In this table you will find 7 crystals of space group Pmm2. I computed their volumes per atom with optB88-vdW, running SIESTA. One column differs from the others: the mean atomic mass is given by the formula, not by the calculations.

```
crystal	mean atomic mass (u)	volume per atom (Å³)
HfTiPb2O6	73.7	13.74
ZrNbGe2O6	42.5	13.95
ZrNbPb2O6	69.5	14.25
ZrNbSn2O6	51.8	14.41
In2CuAg3Au2	126.3	18.64
Cd4Se3S	89.8	24.01
CdHg3Te3S	141.1	32.70
```

On the whole, crystals with a larger volume per atom also have a higher mean atomic mass, though the rule is not strict. Not every pair fits. For ZrNbSn2O6 and HfTiPb2O6 the volume per atom is 14.41 Å³ and 13.74 Å³, the mean atomic mass 51.8 u and 73.7 u, so ZrNbSn2O6 has the lower mean atomic mass in spite of its larger volume per atom.

Splitting the table into the 4 crystals that contain oxygen and the rest, I find mean values of volume per atom of 14.09 Å³ and 25.12 Å³. I find no consistent direction in the volume per atom along ZrNbGe2O6 13.95 Å³, ZrNbSn2O6 14.41 Å³, ZrNbPb2O6 14.25 Å³, although one element simply moves down its group. Of the crystals in the table, CdHg3Te3S has the largest volume per atom (32.70 Å³) and HfTiPb2O6 the smallest (13.74 Å³).

I should add that calculations of this kind cannot show whether every crystal here can be made. Some exist only on paper.